Computed band gaps for a set of crystals of two elements

For 7 crystals of two elements, the band gaps were calculated with HSE06, using the unnamed code. The results are given in the table below. Before these calculations, the structures were relaxed with PBEsol. The mean atomic mass column follows from the chemical formula and does not depend on the calculations.

| crystal | structure | mean atomic mass (u) | band gap (eV) |
|---|---|---|---|
| Cr2O3 | R-3c | 30.40 | 4.5 |
| SnO2 | rutile | 50.24 | 2.7 |
| GaP | zinc blende | 50.35 | 2.3 |
| SiGe3 | P3m1 | 61.49 | 0.7 |
| WS3 | ReO3 type | 70.00 | 0.0 |
| Ru3As | Pm-3n | 94.53 | 0.0 |
| GeTe | wurtzite | 100.11 | 0.6 |

In most cases, a higher mean atomic mass goes together with a smaller band gap. Comparing GeTe with WS3 shows an exception. The mean atomic mass of GeTe is higher (100.11 u against 70.00 u), while its band gap is larger (0.6 eV against 0.0 eV).